Computed work function, density of states near the Fermi level and mean nearest-neighbour distance for films that contain titanium

Below are 15 films that contain titanium with their work function, density of states near the Fermi level and mean nearest-neighbour distance, each calculated with PBE using the unnamed code.

\begin{tabular}{lrrrrr}
\hline
crystal & crystal structure & film & work function (eV) & DOS within 0.2 eV of the Fermi level (states/eV per atom) & mean nearest-neighbour distance (Å) \\
\hline
TiRe2Mo(110) & Heusler & 8.8 Å & 4.70 & 0.86 & 2.631 \\
TiW2(010) & Cmmm & 6.7 Å & 4.63 & 1.17 & 2.705 \\
TiMnSbAs(11-20) & P3m1 & 7.5 Å & 4.52 & 0.71 & 2.545 \\
Ti3Pd5(110) & P4/mmm & 9.3 Å & 4.37 & 0.86 & 2.613 \\
TiAl3(100) & I4/mmm & 9.7 Å & 4.35 & 0.49 & 2.750 \\
TiAl4W(010) & Amm2 & 9.6 Å & 4.31 & 0.66 & 2.692 \\
Hf3Ti2N5(100) & C2/m & 13.6 Å & 4.07 & 0.48 & 2.123 \\
TiS(10-10) & NiAs type & 8.5 Å & 3.89 & 1.21 & 2.398 \\
Ti2SeS(100) & Imm2 & 8.4 Å & 3.77 & 0.82 & 2.480 \\
HfTiN2(001) & Pmmn & 15.8 Å & 3.69 & 0.39 & 2.177 \\
TiTaC2(110) & P4/mmm & 11.0 Å & 3.68 & 0.32 & 2.134 \\
TiMoN2(11-20) & P6\_3/mmc & 7.2 Å & 3.68 & 0.58 & 2.033 \\
ZrTi2NbSi4(010) & – & 14 Å, Nb at the surface & 3.39 & 0.56 & 2.518 \\
ZrTiSi2(010) & Pmn2\_1 & 6.8 Å & 2.70 & 0.58 & 2.502 \\
ZrHfTiN3(010) & Imm2 & 6.7 Å & 2.48 & 0.34 & 2.163 \\
\hline
\end{tabular}

The work function and the mean nearest-neighbour distance mostly rise together: a larger work function usually comes with a larger mean nearest-neighbour distance. Hf3Ti2N5(100) runs against this trend. Its work function is larger than that of ZrTi2NbSi4(010) (4.07 eV against 3.39 eV), yet its mean nearest-neighbour distance is smaller (2.123 Å against 2.518 Å).

The tendency fails for TiRe2Mo(110) and TiAl3(100) too. Here TiRe2Mo(110) has the larger work function, 4.70 eV against 4.35 eV, but its mean nearest-neighbour distance (2.631 Å) is smaller than that of TiAl3(100) (2.750 Å). The mean work function is 2.86 eV for the 3 crystals that contain zirconium and 4.14 eV for all other entries.